Listed here are 8 crystals of space group Pnnm together with their lattice parameter c, volume per atom, electron–phonon coupling constant and lattice parameter b, as calculated in the unnamed plane-wave code at the PBEsol level.

| crystal | c (Å) | volume per atom (Å³) | electron–phonon coupling λ | b (Å) |
|---|---|---|---|---|
| PtGe2 | 2.914 | 17.4 | 0.408 | 6.22 |
| PtSi2 | 2.791 | 15.8 | 0.388 | 6.02 |
| Ta2C | 3.046 | 13.6 | 0.221 | 5.47 |
| Pt2B | 3.261 | 12.9 | 0.365 | 5.58 |
| Zr2CN | 3.210 | 12.3 | 0.649 | 5.56 |
| Mo2C | 3.001 | 12.2 | 0.637 | 5.20 |
| Hf2CN | 3.172 | 11.9 | 0.545 | 5.49 |
| Ti2CN | 2.962 | 9.6 | 0.891 | 5.14 |

- Where the volume per atom is larger, the electron–phonon coupling constant is usually smaller, although the relation is not strict.
- Compare PtGe2 and Ta2C: the volume per atom is larger for PtGe2 (17.4 Å³ as opposed to 13.6 Å³), yet the electron–phonon coupling constant of PtGe2 is larger, at 0.408 against 0.221.
- In terms of electron–phonon coupling constant, Ti2CN comes top with 0.891 and Ta2C bottom with 0.221.
- For Ti2CN 0.891, Zr2CN 0.649, Hf2CN 0.545, which differ only in one element taken from successive rows of the same group, the electron–phonon coupling constant drops each time.
- Crystals that contain nitrogen, of which there are 3, have a mean electron–phonon coupling constant of 0.695. The rest average 0.404.